Calculated values of mean nearest-neighbour distance and density for 11 crystals of space group R3m that contain sulfur follow. Method: PET-OMAD-S. Program: UPET. Mean atomic mass: from the formula, not computed.

| crystal | mean nearest-neighbour distance (Å) | density (g/cm³) | mean atomic mass (u) |
|---|---|---|---|
| Be4CdSe2S3 | 2.1508 | 3.895 | 40.26 |
| AgGaS2 | 2.4205 | 5.398 | 60.43 |
| Hg4Te2SeS | 2.6686 | 7.888 | 146.07 |
| Sc4ZnAs4S | 2.5230 | 3.695 | 57.70 |
| Zn4Te2SeS | 2.4574 | 5.361 | 78.47 |
| Mg2TeS | 2.5340 | 3.141 | 52.07 |
| Zn4HgTe2S3 | 2.4223 | 5.746 | 81.35 |
| Cd5Se2S3 | 2.5434 | 5.203 | 81.62 |
| CdS | 2.5233 | 4.847 | 72.23 |
| Tl3AsS3 | 2.5909 | 7.283 | 112.03 |
| Cd4Te2SeS | 2.6530 | 5.617 | 101.98 |

A larger mean nearest-neighbour distance mostly goes with a higher mean atomic mass in this table. Mg2TeS has a larger mean nearest-neighbour distance than Zn4HgTe2S3 (2.5340 Å against 2.4223 Å). Its mean atomic mass is nevertheless lower: 52.07 u against 81.35 u. Zn4Te2SeS 2.4574 Å, Cd4Te2SeS 2.6530 Å, Hg4Te2SeS 2.6686 Å: one element replaced down the group, the mean nearest-neighbour distance up at each step. Of all entries, Hg4Te2SeS shows the largest mean nearest-neighbour distance (2.6686 Å) and Be4CdSe2S3 the smallest mean nearest-neighbour distance (2.1508 Å).

Whether each crystal can actually be made is not settled by these calculations. Some are known only on paper.